**Calculated band gap, electron affinity, surface energy and ionisation energy for films that contain indium**

The table below lists the band gap, electron affinity, surface energy and ionisation energy of 11 films that contain indium, all calculated with PBE in GPAW.

```
crystal,crystal structure,film,band gap (eV),electron affinity (eV),surface energy (J/m²),ionisation energy (eV)
Ga3InAs4(010),Cm,10.4 Å,0.942,4.1,0.430,5.0
In2SbAs(11-20),P3m1,9.0 Å,0.894,4.0,0.305,4.9
AlIn2SbAs2(11-20),P3m1,4.4 Å,1.520,3.7,0.329,5.2
In2PN(11-20),P3m1,5.8 Å,0.560,4.6,0.538,5.2
SrIn2As2(11-20),P6_3/mmc,8.6 Å,0.225,3.4,0.614,3.6
AlInAsP(11-20),R3m,8.2 Å,1.364,3.9,0.530,5.3
InBiO3(100),Pnma,9.1 Å,1.828,3.9,0.643,5.8
AlInP2(11-20),R3m,16.2 Å,1.267,4.0,0.707,5.3
In2AsN(11-20),P3m1,3.9 Å,1.236,3.8,0.199,5.0
AlIn2N3(100),Cmc2_1,5.1 Å,0.314,4.5,1.506,4.8
In3SbAsN(11-20),P3m1,6.3 Å,0.285,4.5,0.266,4.8
```

The ionisation energy and the band gap mostly rise together here. The tendency does not hold everywhere. Compare In2PN(11-20) and Ga3InAs4(010): the ionisation energy is 5.2 eV for In2PN(11-20) and 5.0 eV for Ga3InAs4(010), while the band gap is 0.560 eV for In2PN(11-20) and 0.942 eV for Ga3InAs4(010), so the band gap of In2PN(11-20) is smaller. A similar exception appears for AlInP2(11-20) and AlIn2SbAs2(11-20). Here the ionisation energy of AlInP2(11-20) is higher, 5.3 eV against 5.2 eV for AlIn2SbAs2(11-20), but the band gap of AlInP2(11-20) is smaller: 1.267 eV compared with 1.520 eV.